Table of band gap and lattice parameter a for crystals of space group Pc that contain tin

The values in this table are calculated band gap and lattice parameter a for 9 crystals of space group Pc that contain tin, obtained with r2SCAN as implemented in the unnamed code. The column of mean atomic mass is derived from the formula alone and involves no calculation.

```
crystal     mean atomic mass (u)  band gap (eV)   a (Å)
SnSiO4                        35          3.487  5.2610
Mg2SiSnN4                     31          2.744  5.2371
La2ZnAg2Sn                   113          0.000  6.0163
La2ZnPd2Sn                   112          0.000  6.1561
ZrSnO4                        46          3.752  5.1604
La2ZnCu2Sn                    98          0.000  6.4339
Mg2GeSnN4                     37          2.295  5.3281
GeSnO4                        43          3.261  5.1814
Si3Ge3Sn2                     67          0.000  6.7827
```

The band gap and the lattice parameter a tend to move in opposite directions: a larger band gap usually goes with a smaller lattice parameter a. SnSiO4 departs from this pattern relative to Mg2SiSnN4. Its band gap is larger, 3.487 eV against 2.744 eV, while its lattice parameter a is larger, 5.2610 Å against 5.2371 Å. The largest lattice parameter a in the table belongs to Si3Ge3Sn2, at 6.7827 Å, and the smallest to ZrSnO4, at 5.1604 Å.